**Table of density, volume per atom and effective hole mass for crystals of space group Cm that contain sulfur**

This table gives calculated density, volume per atom and effective hole mass for 10 crystals of space group Cm that contain sulfur. The method is PBE+D3(BJ), and the calculations were done in VASP. The mean atomic mass is taken from the formula of each crystal. It is not a result of the calculations.

```
crystal	density (g/cm³)	volume per atom (Å³)	hole mass (mₑ)	mean atomic mass (u)
Mo3SeS5	5.53	17.59	0.712	59
ZrSnSe3S	5.39	24.60	0.390	80
Ga2InSe2S	4.90	25.10	0.233	74
W3MoSe2S6	7.70	17.93	0.695	83
PtSn3Se2S6	5.66	22.04	0.575	75
W2SeS3	8.34	18.02	0.684	90
Sc2Sb2Te3S3	5.06	26.66	0.414	81
PtSn2SeS5	5.78	21.45	0.464	75
Al2In4Se3S3	4.98	23.52	1.000	71
Ga7InSe4S4	4.60	23.62	0.305	65
```

- At one end of the effective hole mass column stands Al2In4Se3S3 with 1.000 mₑ. At the other end stands Ga2InSe2S with 0.233 mₑ.
- Where the volume per atom is larger, the effective hole mass is mostly smaller.
- Compare Al2In4Se3S3 with W2SeS3. With 23.52 Å³ against 18.02 Å³, Al2In4Se3S3 has the larger volume per atom. Its effective hole mass, however, is larger, at 1.000 mₑ against 0.684 mₑ.
- Sc2Sb2Te3S3 and Ga7InSe4S4 also go against the tendency. Sc2Sb2Te3S3 has the larger volume per atom (26.66 Å³ against 23.62 Å³), yet its effective hole mass is larger than that of Ga7InSe4S4: 0.414 mₑ against 0.305 mₑ.
- Al2In4Se3S3 and Ga7InSe4S4 have nearly the same volume per atom, 23.52 Å³ and 23.62 Å³, but clearly different effective hole masses: 1.000 mₑ and 0.305 mₑ.